Below are 6 crystals that contain magnesium. The volume per atom, density and effective electron mass in the table come from r2SCAN calculations run in VASP 6.6.1. The mean atomic mass is not a calculated result. It follows directly from the chemical formula.

```
crystal     structure  volume per atom (Å³)  mean atomic mass (u)  density (g/cm³)  electron mass (mₑ)
MgZnSe2          P3m1                24.498                  61.9            4.196                 0.2
MgZn2BeTe4       P3m1                28.337                  84.3            4.941                 0.2
Mg3ZnSe4         R-3m                20.017                  56.8            4.710                 0.3
MgZnSi2As4        I-4                22.440                  55.7            4.121                 0.4
MgHfO3           P4mm                13.528                  50.2            6.157                 0.4
Mg4Ta2O9        P-3c1                10.744                  40.2            6.214                 1.3
```

There is a tendency for the mean atomic mass to be lower where the effective electron mass is larger.